Computed volume per atom, formation energy and maximum atomic spin moment across crystals that contain oxygen

This table gathers calculated values of volume per atom, formation energy and maximum atomic spin moment for 10 crystals that contain oxygen. The calculations used PBE+U and were run in VASP 6.6.1.

| crystal | structure | volume per atom (Å³) | formation energy (eV/atom) | max. spin moment of an atom (μB) |
|---|---|---|---|---|
| Li3Ni2O2F3 | I4/mmm | 8.9 | -2.378 | 1.8 |
| ZnCrCoO4 | Imma | 10.3 | -1.883 | 2.9 |
| Cd2FeGe2O7 | P-42_1m | 14.2 | -1.713 | 3.7 |
| CdFe2GeO5 | P2_1/m | 12.8 | -1.638 | 3.8 |
| CaCr3Ni4O12 | Im-3 | 10.0 | -1.563 | 2.9 |
| Li2Ni3TeO8 | R-3m | 10.7 | -1.548 | 1.5 |
| Mn4Cu3BiO12 | Im-3 | 10.4 | -1.541 | 3.8 |
| Co2S3O8 | C2/c | 15.1 | -1.496 | 2.7 |
| Mn4Ag3O8 | Pmmn | 13.7 | -1.483 | 3.9 |
| Cs4Rb2Fe2O5 | C2/m | 25.6 | -1.442 | 3.6 |

Among these crystals, Cs4Rb2Fe2O5 has the highest formation energy (-1.442 eV/atom) and Li3Ni2O2F3 the lowest (-2.378 eV/atom). As a general tendency, the formation energy is higher in crystals whose volume per atom is larger. For Cd2FeGe2O7 and Mn4Cu3BiO12 the pattern is reversed: Cd2FeGe2O7 leads in volume per atom (14.2 Å³ against 10.4 Å³), yet its formation energy is lower (-1.713 eV/atom against -1.541 eV/atom).